## Minimum direct gaps of crystals that contain sulfur

Calculated minimum direct gaps are tabulated for 9 crystals that contain sulfur. Calculations were done with PBEsol in FLEUR. The geometries used here come from an earlier relaxation with PBE. The mean atomic mass is given by the chemical formula alone and was not calculated.

| crystal | structure | minimum direct gap (eV) | mean atomic mass (u) |
|---|---|---|---|
| Li2S | antifluorite | 4.089 | 15 |
| KSbS2 | R-3m | 1.337 | 56 |
| AgBiS2 | R-3m | 1.151 | 95 |
| Zn2Be2SeS3 | P3m1 | 1.946 | 40 |
| Mg2Cd2TeS3 | P3m1 | 0.244 | 62 |
| MgS | rock salt | 3.499 | 28 |
| LaLuS3 | P2_1/m | 1.783 | 82 |
| AgGaS2 | I-42d | 0.734 | 60 |
| Cd4SeS3 | P3m1 | 0.578 | 78 |

- Li2S has the largest minimum direct gap in the table, at 4.089 eV. Mg2Cd2TeS3 has the smallest, at 0.244 eV.
- Where the minimum direct gap is larger, the mean atomic mass is usually lower.
- Against this trend, the mean atomic mass of AgBiS2 (95 u) is higher than that of Mg2Cd2TeS3 (62 u), even though the minimum direct gap of AgBiS2 (1.151 eV) is larger than that of Mg2Cd2TeS3 (0.244 eV).